**Minimum direct gap, electron affinity, surface energy and ionisation energy across a set of films that contain aluminium**

The values in this table were calculated, not taken from elsewhere: minimum direct gap, electron affinity, surface energy and ionisation energy for 6 films that contain aluminium, from PBE runs in VASP 6.6.1.

```
crystal              crystal structure    film  minimum direct gap (eV)  electron affinity (eV)  surface energy (J/m²)  ionisation energy (eV)
Al3Ga2Sb4As(11-20)                 R3m   6.5 Å                    0.292                   4.709                    0.5                   4.864
Al2Ga3As4P(11-20)                  R3m   8.1 Å                    1.459                   4.048                    0.6                   5.198
Al2GaAsP2(010)                    Imm2  11.8 Å                    1.690                   4.236                    0.9                   5.300
Al2Ga3Sb3As2(11-20)                R3m   8.5 Å                    1.181                   3.969                    0.5                   4.805
AlGa2As2P(100)                    Imm2   4.0 Å                    1.877                   3.660                    0.5                   5.465
AlGa2SbAs2(11-20)                 P3m1   8.3 Å                    1.213                   3.970                    0.5                   4.895
```

There was a general tendency for a higher ionisation energy to go with a larger minimum direct gap. This did not hold for Al3Ga2Sb4As(11-20) compared with Al2Ga3Sb3As2(11-20). With a higher ionisation energy of 4.864 eV against 4.805 eV, Al3Ga2Sb4As(11-20) still had a smaller minimum direct gap, 0.292 eV against 1.181 eV. I split the table into the 3 crystals that contain phosphorus and the remainder. The mean minimum direct gap was 1.675 eV for the first group and 0.895 eV for the second. AlGa2As2P(100) had the largest minimum direct gap in the table (1.877 eV), and Al3Ga2Sb4As(11-20) had the smallest minimum direct gap (0.292 eV).